## Crystals of three elements: density of states near the Fermi level and maximum atomic spin moment

This table gives calculated density of states near the Fermi level and maximum atomic spin moment for 9 crystals of three elements. The calculations used LDA and were run in FLEUR. The crystal structures were relaxed beforehand with r2SCAN.

```
crystal	DOS within 0.2 eV of the Fermi level (states/eV per atom)	max. spin moment of an atom (μB)
BiFeO3 (R3m)	0.864	3.2
Cr2SbTe (P-6m2)	0.632	3.2
MnFeAs (P-62m)	0.779	2.9
Ti2CrN3 (P-3m1)	0.597	2.0
ThFe2H2 (P6/mmm)	0.988	1.2
VPtSi (half-Heusler)	0.925	0.9
NiPt2Rh (P3m1)	1.927	0.8
CoNiSe2 (R-3m)	1.013	0.5
SrVO3 (cubic perovskite)	0.330	0.0
```

There is no obvious link between the maximum atomic spin moment and the density of states near the Fermi level here. Averaged over the 3 crystals that contain iron, the maximum atomic spin moment is 2.4 μB. For the others it is 1.2 μB.